Calculations with PET-MAD-S 1.6 in UPET 0.3.1 were carried out for 8 crystals that contain lead. The table gives the resulting formation energy and mean nearest-neighbour distance. Mean atomic masses are included for reference. They follow from the formula and are not outputs of the calculations.

| crystal | structure | formation energy (eV/atom) | mean nearest-neighbour distance (Å) | mean atomic mass (u) |
|---|---|---|---|---|
| Pb3TeSe2 | Immm | −0.62 | 3.10 | 151 |
| Pb2TeS | R-3m | −0.59 | 3.08 | 144 |
| Al3Pb | Cu3Au type | 0.33 | 3.05 | 72 |
| HgPb3Se4 | R-3m | −0.54 | 3.02 | 142 |
| Pb2SeS | P4/nmm | −0.69 | 2.99 | 131 |
| ZnPb2S3 | P-3m1 | −0.63 | 2.81 | 96 |
| Pb3C | P-4m2 | 0.82 | 2.56 | 158 |
| ZnPbSeS | R3m | −0.65 | 2.52 | 96 |

For the crystals listed, the mean atomic mass gives no reliable indication of the mean nearest-neighbour distance.